We calculate the density and mean nearest-neighbour distance of 11 crystals that contain germanium with r2SCAN+SOC, using the unnamed plane-wave code, and collect the results in the table below. The mean atomic mass is not a result of the calculations. It follows directly from the formula.

```
crystal	structure	density (g/cm³)	mean nearest-neighbour distance (Å)	mean atomic mass (u)
Ge2SnN4	Pm	5.6	1.8746	46
Si2GeC	P3m1	3.8	2.0390	35
SiGe	zinc blende	3.9	2.4011	50
Re2SiGe	P2_1	13.9	2.4225	118
IrGe	Pnma	14.1	2.4800	132
RuGe2	I4/mcm	8.8	2.5461	82
Ti2PdPtGe2	P-4m2	8.6	2.5639	90
CrWSi2Ge2	Amm2	8.9	2.5666	73
TaW2Ge6	C222	11.8	2.6329	109
LaAuGe	P6_3mc	9.5	2.7969	136
ScGeBiTe4	I-4m2	6.2	2.9372	120
```

You can see a tendency for the mean atomic mass to be higher where the mean nearest-neighbour distance is larger. Compare CrWSi2Ge2 and Re2SiGe: the mean nearest-neighbour distance is 2.5666 Å for CrWSi2Ge2 and 2.4225 Å for Re2SiGe, while the mean atomic mass is 73 u and 118 u. So CrWSi2Ge2 has the larger mean nearest-neighbour distance but a lower mean atomic mass.